**Elastic constant C44 and maximum zone-centre phonon frequency without LO shift across a set of crystals of space group Pm-3m that contain nitrogen**

Calculations with HSE06 in the unnamed code provide the elastic constant C44 and maximum zone-centre phonon frequency without LO shift of the 8 crystals of space group Pm-3m that contain nitrogen gathered in the table below.

```
crystal	C44 (GPa)	max. phonon at Γ, no LO shift (cm⁻¹)
Y3CuN	29.34	358.62
Y3MgN	62.40	314.58
Y3ZnN	66.28	365.06
Y3CdN	72.61	343.09
HfTa3CN3	125.68	601.55
HfNb3CN3	142.60	574.94
Zr3HfCN3	170.03	562.27
HfTi3CN3	186.87	622.04
```

The highest elastic constant C44 in the table belongs to HfTi3CN3 and the lowest to Y3CuN, the two values being 186.87 GPa and 29.34 GPa. A tendency can be seen between the two properties, in that a higher elastic constant C44 usually comes with a higher maximum zone-centre phonon frequency without LO shift. Compare Zr3HfCN3 and HfTa3CN3. Although the elastic constant C44 of Zr3HfCN3 is higher (170.03 GPa against 125.68 GPa), its maximum zone-centre phonon frequency without LO shift (562.27 cm⁻¹) is lower than the 601.55 cm⁻¹ of HfTa3CN3. The 4 crystals that contain carbon have a mean elastic constant C44 of 156.30 GPa, whereas the others average 57.66 GPa.

A calculation of this kind cannot decide whether a crystal can be made, and some of the crystals here exist only on paper.